### Results for crystals that contain molybdenum: density, mean nearest-neighbour distance and density of states near the Fermi level

The table lists the density, mean nearest-neighbour distance and density of states near the Fermi level of 13 crystals that contain molybdenum, calculated with MS-PBEl in VASP.

```json
[
  {"crystal": "TaMo5", "structure": "P4/mmm", "density (g/cm³)": 11.502, "mean nearest-neighbour distance (Å)": 2.7336, "DOS within 0.2 eV of the Fermi level (states/eV per atom)": 0.53},
  {"crystal": "NbMo5", "structure": "P4/mmm", "density (g/cm³)": 9.954, "mean nearest-neighbour distance (Å)": 2.7351, "DOS within 0.2 eV of the Fermi level (states/eV per atom)": 0.55},
  {"crystal": "ZrMoN2", "structure": "P-6m2", "density (g/cm³)": 8.140, "mean nearest-neighbour distance (Å)": 2.1935, "DOS within 0.2 eV of the Fermi level (states/eV per atom)": 0.44},
  {"crystal": "TiMoCN", "structure": "R3m", "density (g/cm³)": 7.016, "mean nearest-neighbour distance (Å)": 2.1240, "DOS within 0.2 eV of the Fermi level (states/eV per atom)": 0.37},
  {"crystal": "VMo2N3", "structure": "R32", "density (g/cm³)": 8.198, "mean nearest-neighbour distance (Å)": 2.1283, "DOS within 0.2 eV of the Fermi level (states/eV per atom)": 0.51},
  {"crystal": "HfNb2MoC4", "structure": "C2/m", "density (g/cm³)": 9.396, "mean nearest-neighbour distance (Å)": 2.2116, "DOS within 0.2 eV of the Fermi level (states/eV per atom)": 0.41},
  {"crystal": "WMoSi2Ge2", "structure": "Cmmm", "density (g/cm³)": 9.387, "mean nearest-neighbour distance (Å)": 2.6236, "DOS within 0.2 eV of the Fermi level (states/eV per atom)": 0.12},
  {"crystal": "Mo2Si3Ge", "structure": "Amm2", "density (g/cm³)": 7.005, "mean nearest-neighbour distance (Å)": 2.6056, "DOS within 0.2 eV of the Fermi level (states/eV per atom)": 0.08},
  {"crystal": "PtMo", "structure": "Pmma", "density (g/cm³)": 16.191, "mean nearest-neighbour distance (Å)": 2.7169, "DOS within 0.2 eV of the Fermi level (states/eV per atom)": 0.66},
  {"crystal": "WMoN2", "structure": "P3m1", "density (g/cm³)": 10.908, "mean nearest-neighbour distance (Å)": 1.9916, "DOS within 0.2 eV of the Fermi level (states/eV per atom)": 0.65},
  {"crystal": "RuMo", "structure": "P-3m1", "density (g/cm³)": 11.174, "mean nearest-neighbour distance (Å)": 2.6770, "DOS within 0.2 eV of the Fermi level (states/eV per atom)": 1.01},
  {"crystal": "Ba2WMoO6", "structure": "Fm-3m", "density (g/cm³)": 7.886, "mean nearest-neighbour distance (Å)": 2.1761, "DOS within 0.2 eV of the Fermi level (states/eV per atom)": 0.17},
  {"crystal": "TiMoSiC3", "structure": "P3m1", "density (g/cm³)": 4.722, "mean nearest-neighbour distance (Å)": 1.9567, "DOS within 0.2 eV of the Fermi level (states/eV per atom)": 0.42}
]
```

There is a general tendency for the density to be higher in crystals where the density of states near the Fermi level is higher. The tendency does not hold for TiMoSiC3 and WMoSi2Ge2. With a density of states near the Fermi level of 0.42 states/eV per atom against 0.12 states/eV per atom, TiMoSiC3 still has a density of 4.722 g/cm³, which is lower than the 9.387 g/cm³ of WMoSi2Ge2. Across the table the density ranges from 4.722 g/cm³ for TiMoSiC3 to 16.191 g/cm³ for PtMo.